Below are the calculated Poisson's ratio and mean nearest-neighbour distance of 6 crystals that contain niobium. All values were obtained with r2SCAN in VASP.

| crystal | Poisson's ratio | mean nearest-neighbour distance (Å) |
|---|---|---|
| NbAg3 (Fm-3m) | 0.385 | 2.8205 |
| Nb4Co4SiGe3 (P-43m) | 0.265 | 2.4382 |
| TiNbN2 (Pmm2) | 0.246 | 2.1784 |
| NbMoC2 (P4/mmm) | 0.250 | 2.2108 |
| ZrNbCN (P4/mmm) | 0.235 | 2.2607 |
| Rb2NbBiO6 (Fm-3m) | 0.210 | 2.1946 |

- The mean nearest-neighbour distance and the Poisson's ratio generally rise together across the table.
- The tendency does not hold for ZrNbCN and TiNbN2. The mean nearest-neighbour distance of ZrNbCN is larger, 2.2607 Å against 2.1784 Å, but its Poisson's ratio, 0.235, is lower than that of TiNbN2, 0.246.
- NbAg3 shows the largest mean nearest-neighbour distance, 2.8205 Å, while TiNbN2 shows the smallest mean nearest-neighbour distance, 2.1784 Å.